# Calculated band gap and volume per atom for crystals of space group I-42m

We calculated band gap and volume per atom for 11 crystals of space group I-42m with PBE, running Quantum ESPRESSO. The values follow.

| crystal | band gap (eV) | volume per atom (Å³) |
|---|---|---|
| GaInTl2Se4 | 0.682 | 28.700 |
| CdCu2SnSe4 | 0.000 | 25.283 |
| ScZn2CuSe4 | 1.281 | 24.097 |
| MnCu2SnS4 | 0.000 | 20.716 |
| Ba6HfTiO10 | 2.871 | 18.756 |
| CrBi2O6 | 2.473 | 15.308 |
| GeNi2O4 | 0.000 | 13.162 |
| SrRu2PbO6 | 0.000 | 12.512 |
| GeSn3O8 | 0.707 | 11.263 |
| Hf3NbO8 | 0.000 | 11.239 |
| TiAl2PbO6 | 0.999 | 10.447 |

Volume per atom and band gap show no clear relation in this table.